# Calculated substitution energy and density of states near the Fermi level of indium-doped crystals

The table summarizes r2SCAN results from VASP 6.6.1 for the substitution energy and density of states near the Fermi level of 13 indium-doped crystals.

\begin{tabular}{lrrrr}
\hline
crystal & crystal structure & defect & substitution energy (eV) & DOS within 0.4 eV of the Fermi level (states/eV per atom) \\
\hline
Ba2IrO4 & I4/mmm & In-doped, cell of 35 atoms & -3.068 & 0.42 \\
CdO & rock salt & In-doped, cell of 32 atoms & -1.017 & 0.03 \\
Si3Ge3Sn2C2 & R3m & In-doped, cell of 30 atoms & -0.472 & 0.12 \\
Ge2Sn3 & Cm & In-doped, cell of 30 atoms & -0.131 & 0.43 \\
IrSn2 & fluorite & In-doped, cell of 24 atoms & -0.032 & 0.42 \\
Si2Ge3Sn5 & R3m & In-doped, cell of 30 atoms & 0.071 & 0.11 \\
SrAlSi & P-6m2 & In-doped, cell of 24 atoms & 0.169 & 0.36 \\
Si3Sn & R-3m & In-doped, cell of 32 atoms & 0.271 & 0.08 \\
Zr3Au & Pm-3n & In-doped, cell of 32 atoms & 0.322 & 0.91 \\
TiNbAl6 & C2/m & In-doped, cell of 24 atoms & 0.785 & 0.30 \\
Ta5Si3 & I4/mcm & In-doped, cell of 32 atoms & 1.907 & 0.32 \\
TaSiC2 & P3m1 & In-doped, cell of 48 atoms & 2.652 & 0.20 \\
TaC & rock salt & In-doped, cell of 54 atoms & 4.709 & 0.27 \\
\hline
\end{tabular}

The highest density of states near the Fermi level in the table belongs to In-doped Zr3Au (0.91 states/eV per atom), and the lowest to In-doped CdO (0.03 states/eV per atom). For these crystals, the density of states near the Fermi level and the substitution energy appear to vary independently of each other. Taken as a group, the 6 crystals that contain silicon show a mean density of states near the Fermi level of 0.20 states/eV per atom. For the remaining crystals the mean is 0.40 states/eV per atom. Defect energies are given for neutral defects, with atoms exchanged with the pure elements.